The table below lists the substitution energy, change in volume per atom and distance to the site's neighbours of 10 germanium-doped crystals. All values were calculated with PET-OMat-S in UPET 0.3.1.

```
crystal      crystal structure                                                                defect  substitution energy (eV)  change in volume (%)  mean distance to neighbours (Å)
Al5Mo                   P6_322                                            Ge-doped, cell of 36 atoms                     0.475                   0.1                           2.7995
GaSb               zinc blende                                            Ge-doped, cell of 32 atoms                     0.737                   0.6                           2.7187
Cu2Sb                   P4/nmm                                            Ge-doped, cell of 24 atoms                     0.237                  −1.8                           2.6844
AlGaSbAs                   R3m    Ge-doped, +2% biaxial strain in the (0001) plane, cell of 28 atoms                     0.952                   0.1                           2.5230
GaAlAs2                   P3m1                                            Ge-doped, cell of 36 atoms                     1.062                   0.4                           2.5093
Al3GaSb2AsP                 Pm                                            Ge-doped, cell of 32 atoms                     0.572                  −1.3                           2.4778
Ga4As3P                  P-43m                                            Ge-doped, cell of 32 atoms                     0.993                   0.4                           2.4732
AlCo                    P4/mmm   Ge-doped, −0.5% biaxial strain in the (001) plane, cell of 32 atoms                     0.946                   0.2                           2.4452
AlCuS2                   I-42d                                            Ge-doped, cell of 32 atoms                     2.728                   1.4                           2.4440
CaSi2                     R-3m  Ge-doped, −1.2% biaxial strain in the (0001) plane, cell of 48 atoms                    −0.060                   0.0                           2.4408
```

- At the two ends of the range in distance to the site's neighbours are Ge-doped Al5Mo, with 2.7995 Å, and Ge-doped CaSi2, with 2.4408 Å.
- The substitution energy does not follow the distance to the site's neighbours in any obvious way here.
- Although the distance to the site's neighbours of Ge-doped AlCo (2.4452 Å) is close to that of Ge-doped AlCuS2 (2.4440 Å), the two differ clearly in substitution energy, with 0.946 eV and 2.728 eV.